## Crystals that contain calcium: formation energy, volume per atom and density

This table holds calculated formation energy, volume per atom and density for 18 crystals that contain calcium. The calculations used PET-OMAD-S and were run in UPET.

```json
[
  {"crystal": "K2Ba3Ca3", "structure": "R3m", "formation energy (eV/atom)": 0.1163, "volume per atom (Å³)": 53.58, "density (g/cm³)": 2.36},
  {"crystal": "BaCaAsI", "structure": "Pmm2", "formation energy (eV/atom)": -1.1619, "volume per atom (Å³)": 46.44, "density (g/cm³)": 3.39},
  {"crystal": "CaLaBi", "structure": "Cmm2", "formation energy (eV/atom)": -0.7418, "volume per atom (Å³)": 32.89, "density (g/cm³)": 6.53},
  {"crystal": "Ca2In", "structure": "Pnma", "formation energy (eV/atom)": -0.4018, "volume per atom (Å³)": 30.71, "density (g/cm³)": 3.51},
  {"crystal": "SrCa3Pb12", "structure": "Im-3m", "formation energy (eV/atom)": -0.3745, "volume per atom (Å³)": 29.12, "density (g/cm³)": 9.60},
  {"crystal": "SrCaCd4Sb4", "structure": "C2/m", "formation energy (eV/atom)": -0.4819, "volume per atom (Å³)": 28.73, "density (g/cm³)": 6.15},
  {"crystal": "CaZn2BiSb", "structure": "Pmmm", "formation energy (eV/atom)": -0.0360, "volume per atom (Å³)": 28.16, "density (g/cm³)": 5.92},
  {"crystal": "Ca2Mg4Bi3As", "structure": "P3m1", "formation energy (eV/atom)": -0.6448, "volume per atom (Å³)": 27.75, "density (g/cm³)": 5.26},
  {"crystal": "CaCl2", "structure": "fluorite", "formation energy (eV/atom)": -2.4239, "volume per atom (Å³)": 24.20, "density (g/cm³)": 2.54},
  {"crystal": "Ca2Au2Pb", "structure": "P4/mbm", "formation energy (eV/atom)": -0.6945, "volume per atom (Å³)": 24.13, "density (g/cm³)": 9.38},
  {"crystal": "Ca2AgAu", "structure": "Heusler", "formation energy (eV/atom)": -0.5286, "volume per atom (Å³)": 23.31, "density (g/cm³)": 6.86},
  {"crystal": "CaMgSi", "structure": "Pnma", "formation energy (eV/atom)": -0.4680, "volume per atom (Å³)": 22.26, "density (g/cm³)": 2.30},
  {"crystal": "CaSi2", "structure": "R-3m", "formation energy (eV/atom)": -0.4264, "volume per atom (Å³)": 21.87, "density (g/cm³)": 2.44},
  {"crystal": "Ca2Ag3AuSi2S8", "structure": "P2", "formation energy (eV/atom)": -0.8192, "volume per atom (Å³)": 20.66, "density (g/cm³)": 4.59},
  {"crystal": "CaAuGe", "structure": "P-62m", "formation energy (eV/atom)": -0.6527, "volume per atom (Å³)": 20.25, "density (g/cm³)": 8.47},
  {"crystal": "CaAu2Si2", "structure": "I4/mmm", "formation energy (eV/atom)": -0.5414, "volume per atom (Å³)": 18.48, "density (g/cm³)": 8.81},
  {"crystal": "Ca2PN3", "structure": "Cmce", "formation energy (eV/atom)": -1.2831, "volume per atom (Å³)": 12.36, "density (g/cm³)": 3.43},
  {"crystal": "BaCaRe2H18", "structure": "P-3m1", "formation energy (eV/atom)": -0.3090, "volume per atom (Å³)": 8.90, "density (g/cm³)": 4.82}
]
```

No clear link between the formation energy and the volume per atom is seen here. The formation energy ranges from −2.4239 eV/atom for CaCl2 to 0.1163 eV/atom for K2Ba3Ca3.